Data brief on crystals that contain selenium: effective hole mass and band gap

I ran SCAN calculations in VASP on 10 crystals that contain selenium, and the table below collects their effective hole mass and band gap. All calculations start from structures relaxed with rev-vdW-DF2.

```
crystal,hole mass (mₑ),band gap (eV)
Sn3Se2S4 (P3m1),0.686,1.06
WMo3Se4S4 (Pm),0.897,0.86
GeSnSe2 (Pmc2_1),0.358,0.81
GeSnSe2 (P2_1/m),0.242,0.66
WMoTe3Se (Imm2),0.558,0.65
WMo2Se2S4 (P3m1),0.931,0.62
Bi2Sb2Te3SeS2 (Cm),0.252,0.56
BiSbSe2S (Cm),0.335,0.48
Ge3SnTeSe3 (Pm),0.235,0.37
GeSb2Te2Se2 (R3m),0.928,0.31
```

The largest band gap in the table belongs to Sn3Se2S4, at 1.06 eV, and the smallest to GeSb2Te2Se2, at 0.31 eV. I find no clear link between the band gap and the effective hole mass for these crystals. The band gap hardly differs between GeSnSe2 (P2_1/m) (0.66 eV) and WMoTe3Se (0.65 eV), while the effective hole mass does, at 0.242 mₑ against 0.558 mₑ. The crystals that contain tellurium, 4 in number, average 0.47 eV in band gap, while the rest average 0.75 eV.